Results for point defects in crystals that contain nitrogen: maximum gap near the Fermi level and maximum atomic spin moment

We computed maximum gap near the Fermi level and maximum atomic spin moment with PBEsol in Quantum ESPRESSO for 8 point defects in crystals that contain nitrogen, and the table gives the results.

```
crystal      crystal structure                                                                   defect  max. gap near the Fermi level (eV)  max. spin moment of an atom (μB)
ZnCdC4S4N4                 I-4                                        N-on-S antisite, cell of 28 atoms                                 3.0                               0.2
Ca2BrN                    R-3m  Ca vacancy, +2.25% biaxial strain in the (0001) plane, cell of 27 atoms                                 2.3                               0.5
AlN                   wurtzite                         2.78% Pb, +1% biaxial strain in the (0001) plane                                 2.2                               0.2
GaAlN2                     R3m                                               Cd-doped, cell of 28 atoms                                 2.2                               0.2
Si3Ge3N8                   P-6                               N vacancy (next to 3 Si), cell of 27 atoms                                 2.0                               0.0
CrH12IN4Cl2               C2/m                                               Se-doped, cell of 40 atoms                                 1.2                               2.4
Si3Ge2SnN8                  Pm                                N vacancy (site 1 of 8), cell of 27 atoms                                 1.0                               0.1
Mg2SiSnN4                  I-4                                             Sn vacancy, cell of 31 atoms                                 0.9                               0.5
```

At one end of the maximum gap near the Fermi level range we find the N-on-S antisite in ZnCdC4S4N4 with 3.0 eV, and at the other end the Sn vacancy in Mg2SiSnN4 with 0.9 eV. Sorting the table by maximum gap near the Fermi level does not bring the maximum atomic spin moment into any clear order. Among the crystals that contain silicon, 3 in number, the mean maximum gap near the Fermi level is 1.3 eV. For the other crystals it is 2.2 eV.